The following table gives the ionisation energy, electron affinity and minimum direct gap for 6 sheets that contain molybdenum. These values come from rev-vdW-DF2 calculations carried out in VASP 6.6.1. The geometries entering these calculations had been relaxed with PBE+D3(BJ).

| crystal | form | ionisation energy (eV) | electron affinity (eV) | minimum direct gap (eV) |
|---|---|---|---|---|
| WMoSe2S2 | single layer | 5.67 | 3.9 | 1.74 |
| MoSeS | 4 layers | 5.53 | 4.9 | 1.61 |
| MoS2 | turned 180°, S over S | 5.89 | 4.4 | 1.80 |
| WMoSe4 | 5 layers | 5.10 | 4.2 | 1.13 |
| Mo2SeS3 | single layer | 5.93 | 4.2 | 1.70 |
| MoSe2 | 4 layers | 5.16 | 4.3 | 1.49 |

Where the minimum direct gap is larger, the ionisation energy is usually higher too. The trend does not hold for WMoSe2S2 and Mo2SeS3. Although the minimum direct gap of WMoSe2S2 is larger (1.74 eV compared with 1.70 eV), its ionisation energy is lower, at 5.67 eV against 5.93 eV. Of the crystals in the table, MoS2 has the largest minimum direct gap (1.80 eV) and WMoSe4 the smallest minimum direct gap (1.13 eV).